### Table of net spin moment per atom and band gap for crystals of space group R3m that contain sulfur

For 10 crystals of space group R3m that contain sulfur I calculated the net spin moment per atom and band gap with PBE, using CP2K 2026.2, and collected the results below.

| crystal | net moment per atom (μB) | band gap (eV) |
|---|---|---|
| LaFeS3 | 0.000 | 0.00 |
| Al3Fe3S4O4 | 0.770 | 0.00 |
| Mn2TeS | 2.473 | 0.00 |
| MgCr4S8 | 0.769 | 0.00 |
| FeAgSO | 0.679 | 0.00 |
| Rb4MoSeS3 | 0.222 | 0.31 |
| Rb4MoSe3S | 0.222 | 0.32 |
| CrCuS2 | 0.750 | 0.34 |
| CrAgSeS | 0.750 | 0.51 |
| CrAgS2 | 0.750 | 0.83 |

There is no clear trend linking band gap to net spin moment per atom among these crystals. The 3 crystals that contain iron have a mean band gap of 0.00 eV, the others one of 0.33 eV.